This entry collects 11 crystals of three elements. For each one I list the volume per atom, density and formation energy, calculated in CP2K at the PBE level.

| crystal | structure | volume per atom (Å³) | density (g/cm³) | formation energy (eV/atom) |
|---|---|---|---|---|
| LuTiN2 | P4/mmm | 11.5 | 9.044 | −1.68 |
| Si3GeC2 | Cmc2_1 | 13.5 | 3.711 | 0.12 |
| LaScO3 | Pnma | 13.6 | 5.659 | −3.50 |
| Ni3PdGe4 | Pm | 14.7 | 8.110 | −0.28 |
| PtWGe2 | Heusler | 15.5 | 14.002 | 0.21 |
| Al4CdCo | Pmma | 16.6 | 4.648 | −0.16 |
| TiCuSn | P6_3mc | 17.4 | 7.313 | −0.17 |
| SrCaPt10 | P6/mmm | 18.9 | 15.248 | −0.51 |
| LaCuSi | P6_3/mmc | 21.8 | 5.849 | −0.59 |
| Si5Ge6Sn | Cm | 23.3 | 4.127 | 0.05 |
| GaIn3Sb4 | P-43m | 35.2 | 5.307 | −0.14 |

Of all rows, GaIn3Sb4 shows the largest volume per atom, at 35.2 Å³. The smallest volume per atom belongs to LuTiN2, at 11.5 Å³. There is no clear trend linking the volume per atom to the formation energy across these rows. Similar volume per atom, different formation energy: Si3GeC2 has 13.5 Å³ and 0.12 eV/atom, LaScO3 has 13.6 Å³ and −3.50 eV/atom.

Densities from PBE are usually slightly low, because its volumes are slightly larger than measured.